# Volume per atom, formation energy and density across crystals of four elements

The table below lists the volume per atom, formation energy and density of 11 crystals of four elements, calculated with PBE+D3 in VASP.

<table>
<tr><th>crystal</th><th>structure</th><th>volume per atom (Å³)</th><th>formation energy (eV/atom)</th><th>density (g/cm³)</th></tr>
<tr><td>La2Cu2PbO6</td><td>I4/mmm</td><td>13.6</td><td>-1.9684</td><td>7.869</td></tr>
<tr><td>BaLa2Cu2O6</td><td>I4/mmm</td><td>14.1</td><td>-2.2586</td><td>6.821</td></tr>
<tr><td>CaLa2Cu2O6</td><td>I4/mmm</td><td>12.8</td><td>-2.3445</td><td>6.396</td></tr>
<tr><td>Na2TlAgO2</td><td>I4mm</td><td>17.9</td><td>-0.8976</td><td>6.047</td></tr>
<tr><td>BaBiS2F</td><td>P4/nmm</td><td>24.9</td><td>-1.8371</td><td>5.717</td></tr>
<tr><td>Al3Ga2InN6</td><td>P31m</td><td>11.6</td><td>-0.8821</td><td>4.985</td></tr>
<tr><td>MgZn2CdO4</td><td>Amm2</td><td>13.8</td><td>-1.6213</td><td>4.979</td></tr>
<tr><td>CaLiGaAs2</td><td>P3m1</td><td>21.1</td><td>-0.8427</td><td>4.198</td></tr>
<tr><td>Cd3Br2Cl2F2</td><td>Fmmm</td><td>29.1</td><td>-1.3055</td><td>3.844</td></tr>
<tr><td>Ca4Li2CdHg</td><td>R-3m</td><td>27.5</td><td>-0.2888</td><td>3.675</td></tr>
<tr><td>CaMgAsI</td><td>Pmm2</td><td>35.8</td><td>-0.9529</td><td>3.088</td></tr>
</table>

Crystals with a higher density tend to have a smaller volume per atom, though not without exceptions. Compare BaLa2Cu2O6 and Al3Ga2InN6. The density of BaLa2Cu2O6 (6.821 g/cm³) is higher than that of Al3Ga2InN6 (4.985 g/cm³), but the volume per atom of BaLa2Cu2O6 (14.1 Å³) is larger than that of Al3Ga2InN6 (11.6 Å³). The larger volume per atom of BaLa2Cu2O6 is more than made up for by the mass of its atoms. With a mean atomic mass of 58.02 u, against 34.94 u for Al3Ga2InN6, BaLa2Cu2O6 ends up the denser of the two. Averaged over the 3 crystals that contain copper, the density is 7.029 g/cm³. For the remaining crystals the mean is 4.567 g/cm³. CaMgAsI and La2Cu2PbO6 mark the lower and upper limits of the density, with 3.088 g/cm³ and 7.869 g/cm³ respectively.